## Crystals of space group I4_1/amd: band gaps

For 9 crystals of space group I4_1/amd, the band gaps given here were computed with r2SCAN, using GPAW 26.7.0. Before these calculations, each structure was relaxed with PBEsol. The column of mean atomic masses is derived from the formulas and is independent of the calculations.

| crystal | mean atomic mass (u) | band gap (eV) |
|---|---|---|
| SiO2 | 20.0 | 7.10 |
| ZrSiO4 | 30.6 | 5.31 |
| ZrO2 | 41.1 | 4.53 |
| SnSiO4 | 35.1 | 3.09 |
| ScAgO2 | 46.2 | 0.68 |
| CaGa2 | 59.8 | 0.00 |
| SrSi2 | 47.9 | 0.00 |
| Ge | 72.6 | 0.00 |
| Si | 28.1 | 0.00 |

A mean band gap of 4.14 eV is found for the 5 crystals that contain oxygen, compared with 0.00 eV for all other entries. On the whole, the band gap runs against the mean atomic mass. Where the mean atomic mass is higher, the band gap is usually smaller. Not every pair follows it, however. For ZrO2 the mean atomic mass is 41.1 u and for Si it is 28.1 u, so ZrO2 has the higher mean atomic mass, but its band gap of 4.53 eV is larger than the 0.00 eV found for Si.